Crystals of space group R-3m and their calculated Fermi velocities

Calculations with WC in FLEUR MaX-R8.1 give the Fermi velocities for the 9 crystals of space group R-3m in the table below. We did not relax the structures with the same method: that step had already been done with PBEsol. The mean atomic mass is not a result of the calculations. It follows directly from the formula of each crystal.

\begin{tabular}{lrr}
\hline
crystal & mean Fermi velocity (×10⁵ m/s) & mean atomic mass (u) \\
\hline
Al3Pt & 7.061 & 69 \\
AgBiTe2 & 5.482 & 143 \\
Cd2TeS & 5.347 & 96 \\
ZrTaSi2 & 5.109 & 82 \\
La2BiSb & 5.014 & 152 \\
NiGe & 4.284 & 66 \\
TiMo & 4.208 & 72 \\
FePd & 4.012 & 81 \\
NiAg & 3.070 & 83 \\
\hline
\end{tabular}

In this table, the mean atomic mass and the Fermi velocity show no clear relation to each other. ZrTaSi2 and NiAg have nearly the same mean atomic mass, 82 u and 83 u, but clearly different Fermi velocities: 5.109 ×10⁵ m/s and 3.070 ×10⁵ m/s. The Fermi velocity is highest for Al3Pt, at 7.061 ×10⁵ m/s, and lowest for NiAg, at 3.070 ×10⁵ m/s.